What follows is a table of 7 films that contain calcium with their band gap, electron affinity and ionisation energy. None of the values is measured. All were calculated at the r2SCAN level using VASP 6.6.1. Before these calculations, the structures had been relaxed with a different method, PBEsol.

| crystal | crystal structure | film | band gap (eV) | electron affinity (eV) | ionisation energy (eV) |
|---|---|---|---|---|---|
| CaZn2SbAs(11-20) | P3m1 | 8.5 Å | 1.1 | 3.197 | 4.3 |
| CaH2(110) | fluorite | 11.4 Å | 1.2 | 1.954 | 3.1 |
| CaS(001) | rock salt | 8.5 Å | 2.9 | 2.103 | 5.0 |
| CaAlAs(11-20) | P3m1 | 4.0 Å | 0.8 | 3.073 | 3.8 |
| SrCa4S5(11-20) | R-3m | 8.1 Å | 2.7 | 1.881 | 4.6 |
| CaSe(001) | rock salt | 14.7 Å | 2.5 | 2.435 | 5.0 |
| Ba2Ca3Cl10(001) | – | 10 Å, Ba at the surface | 4.9 | 0.718 | 5.6 |

No crystal in the table exceeds Ba2Ca3Cl10(001) in ionisation energy, which reaches 5.6 eV there, and none falls below CaH2(110), at 3.1 eV. If we compare the ionisation energy with the band gap, we find that the two rise together for the most part. One exception is CaZn2SbAs(11-20) compared with CaH2(110). Although the ionisation energy of CaZn2SbAs(11-20) is higher, at 4.3 eV against 3.1 eV, its band gap of 1.1 eV is smaller than the 1.2 eV of CaH2(110).